Using MACE at the MACE-MPA-0 level, we computed the formation energy and transverse speed of sound of 13 crystals that contain tin. The table collects these results.

| crystal | structure | formation energy (eV/atom) | transverse speed of sound (km/s) |
|---|---|---|---|
| Zr4Zn3SnO12 | Im-3 | -2.579 | 3.344 |
| Ba4TiSn3O12 | Im-3m | -2.547 | 3.601 |
| ZrSnPb2O6 | P4/mmm | -2.023 | 2.996 |
| La10Sn6ICl | P-31m | -0.993 | 1.998 |
| HfSn3Se8 | Cmmm | -0.400 | 1.216 |
| Na6CdSn2 | C2/m | -0.176 | 1.470 |
| Cu2Ag10Sn3Sb | Pm | 0.022 | 1.308 |
| NiAg2Sn | Pm | 0.039 | 1.276 |
| Ni3Ag3Sn2 | P-6m2 | 0.058 | 1.811 |
| Si3Ge3Sn2 | Pm | 0.089 | 2.640 |
| Si3GeSnC5 | C222_1 | 0.101 | 4.883 |
| Si4Sn3C | Pm | 0.276 | 2.421 |
| Si4GeSnC2 | I-4 | 0.278 | 2.525 |

Of the crystals in the table, Si4GeSnC2 has the highest formation energy, 0.278 eV/atom, and Zr4Zn3SnO12 has the lowest, -2.579 eV/atom. We looked for a link between the formation energy and the transverse speed of sound in this table and found none that is clear. The 3 crystals that contain oxygen have a mean formation energy of -2.383 eV/atom, the others one of -0.071 eV/atom.